**Computed band gaps of crystals that contain aluminium**

Below are band gaps of 15 crystals that contain aluminium, calculated with HSE06@PBE using GPAW 26.7.0. The crystal structures were relaxed beforehand with PBEsol. The mean atomic mass is not a calculated result. It follows from the formula.

```
crystal      structure  mean atomic mass (u)  band gap (eV)
CaLiAlF6          P312                  20.9           10.1
Al4AsP3O16         I-4                  22.2            7.0
CsAlO2           Fd-3m                  48.0            6.2
Al2SiGeO7           Cm                  24.2            5.6
AlGa3O6             R3                  33.2            5.1
AlH3             Fd-3m                   7.5            4.2
AlCl2             Pnna                  32.6            4.2
AlHS2             Pnma                  23.0            3.9
YAl2N3          Cmc2_1                  30.8            3.6
AlGa7N8          P-4m2                  39.2            3.3
Al3Ga3InN7          Cm                  35.9            3.0
Zn2Al3InSe8         C2                  68.4            2.7
Al3As2P         Cmc2_1                  43.6            2.5
AlIn5P6             Cm                  65.6            1.7
Al2BAs3          I-4m2                  48.3            1.5
```

On the whole, mean atomic mass runs against band gap: where the band gap is larger, the mean atomic mass tends to be lower. The trend does not hold for CsAlO2 and YAl2N3. Although the band gap of CsAlO2 is larger (6.2 eV versus 3.6 eV), its mean atomic mass is higher (48.0 u versus 30.8 u). AlGa3O6 and AlHS2 are another exception. AlGa3O6 has the larger band gap (5.1 eV against 3.9 eV), yet its mean atomic mass is higher, at 33.2 u compared with 23.0 u. Of all entries, CaLiAlF6 has the largest band gap (10.1 eV) and Al2BAs3 the smallest (1.5 eV).